This table holds the density of states near the Fermi level and net spin moment per atom that I calculated for 8 films with (110) faces. The calculations were done with LDA (VWN) in FLEUR MaX-R8.1. All structures used here had first been relaxed with PBE.

| crystal | crystal structure | film | DOS within 0.2 eV of the Fermi level (states/eV per atom) | net moment per atom (μB) |
|---|---|---|---|---|
| MnFeNi2(110) | Pmmm | 8.3 Å | 0.9 | 1.940 |
| MnAlAu2(110) | Heusler | 6.8 Å | 0.5 | 1.042 |
| MnSb4(110) | – | 8 Å, Sb at the surface | 0.6 | 0.653 |
| FeRu(110) | CsCl type | 10.5 Å | 1.5 | 1.487 |
| MnBiSb3(110) | – | 8 Å, Bi at the surface | 0.7 | 0.693 |
| Fe2NiRu(110) | P4/mmm | 4.2 Å | 1.8 | 1.703 |
| FeCo(110) | CsCl type | 12.1 Å | 0.7 | 2.232 |
| NiPt(110) | P4/mmm | 3.8 Å | 1.8 | 0.583 |

For the 4 crystals that contain manganese, the density of states near the Fermi level averages 0.7 states/eV per atom. For all other crystals in the table it averages 1.4 states/eV per atom. Comparing the density of states near the Fermi level with the net spin moment per atom, I find no consistent pattern.